Defect formation energy, outward shift of the neighbours and maximum shift of a host atom of 18 copper vacancies in crystals that contain copper, from PET-MAD-S 1.6 calculations in UPET.

\begin{tabular}{lrrrrr}
\hline
crystal & crystal structure & defect & defect formation energy (eV) & mean outward shift of neighbours (Å) & max. shift of a host atom (Å) \\
\hline
CdCuAsBr & – & Cu vacancy, sheet, cell of 35 atoms & 0.86 & -0.47 & 0.48 \\
AlCu2Ag2 & I4mm & Cu vacancy (8-fold site), cell of 24 atoms & 0.47 & -0.18 & 0.24 \\
SrCu2Sb2 & P4/nmm & Cu vacancy (5-fold site), cell of 29 atoms & 0.00 & -0.09 & 0.23 \\
CuAuSn2 & R3 & Cu vacancy (site 3 of 3), cell of 23 atoms & 0.36 & -0.07 & 0.12 \\
KCu4S3 & P4/mmm & Cu vacancy, cell of 31 atoms & 0.39 & -0.06 & 0.14 \\
Al2Cu & I4/mcm & Cu vacancy, cell of 23 atoms & 0.67 & -0.06 & 0.06 \\
AlCu & C2/m & Cu vacancy (site 1 of 3), cell of 29 atoms & 0.78 & -0.05 & 0.17 \\
LuCu5 & F-43m & Cu vacancy (6-fold site), cell of 23 atoms & 1.09 & -0.05 & 0.06 \\
Al6Cu5Ir & Pmmm & Cu vacancy (next to 8 Al, 5 Cu and 1 Ir), cell of 23 atoms & 0.09 & -0.05 & 0.16 \\
Al5Cu4Ag & C2/m & Cu vacancy (12-fold site), cell of 29 atoms & 0.81 & -0.04 & 0.22 \\
MgCu2 & cubic Laves & Cu vacancy, cell of 23 atoms & 1.23 & -0.04 & 0.04 \\
Zr2CuOs & P4/mmm & Cu vacancy, cell of 31 atoms & 1.02 & -0.03 & 0.04 \\
YCu5 & P6/mmm & Cu vacancy (8-fold site), cell of 35 atoms & 1.31 & -0.03 & 0.03 \\
Cu & hcp & Cu vacancy, +2\% biaxial strain in the (0001) plane, cell of 35 atoms & 1.23 & -0.02 & 0.03 \\
ZnCu & R-3m & Cu vacancy, cell of 31 atoms & 0.92 & -0.02 & 0.05 \\
AlNiCu & I4mm & Cu vacancy, cell of 26 atoms & 1.07 & -0.02 & 0.09 \\
LiCu3 & I4/mmm & Cu vacancy (site 2 of 2), −0.5\% biaxial strain in the (110) plane, cell of 31 atoms & 1.08 & -0.01 & 0.16 \\
CaCu5 & P6/mmm & Cu vacancy (8-fold site), cell of 35 atoms & 1.23 & 0.01 & 0.04 \\
\hline
\end{tabular}

Where maximum shift of a host atom is larger, defect formation energy is mostly lower. An exception is the Cu vacancy in CdCuAsBr: its maximum shift of a host atom is larger than that of the Cu vacancy in CuAuSn2 (0.48 Å against 0.12 Å), yet its defect formation energy is higher (0.86 eV against 0.36 eV). A further exception: although the maximum shift of a host atom of the Cu vacancy in LiCu3 (0.16 Å) is larger than that of the Cu vacancy in Al2Cu (0.06 Å), the defect formation energy of the Cu vacancy in LiCu3 (1.08 eV) is higher than that of the Cu vacancy in Al2Cu (0.67 eV). Defect energies are for neutral defects, with atoms exchanged with the pure elements.